The table below lists band gap, formation energy and mean nearest-neighbour distance for 13 crystals of space group Pmm2 that contain oxygen, all calculated with LDA in the unnamed code.

```
crystal     band gap (eV)  formation energy (eV/atom)  mean nearest-neighbour distance (Å)
SrZr2PbO6           3.428                       -3.19                               2.1250
CaZr2PbO6           3.294                       -3.15                               2.0874
Ta3SbO10            1.510                       -2.72                               1.9172
TiVPb2O6            0.000                       -2.40                               2.0663
SrTiSnPbO6          2.778                       -2.59                               2.0463
TiSnSO2             0.000                       -1.95                               2.0879
SrCaTiSnO6          3.192                       -3.00                               2.0231
BaSrTiSnO6          3.047                       -3.04                               2.0916
CaTiSeO2            1.238                       -2.56                               2.1423
CsTiSeO             0.000                       -1.67                               2.2675
MgSnO2              1.314                       -2.00                               2.0207
Zr2SnPbO6           1.513                       -2.74                               2.1008
TiSnTeO2            0.000                       -1.58                               2.1830
```

There is a general tendency for a larger band gap to come with a lower formation energy. Not every pair follows it. For SrTiSnPbO6 the band gap is 2.778 eV and for Ta3SbO10 it is 1.510 eV, but the formation energy of SrTiSnPbO6 (-2.59 eV/atom) is higher than that of Ta3SbO10 (-2.72 eV/atom).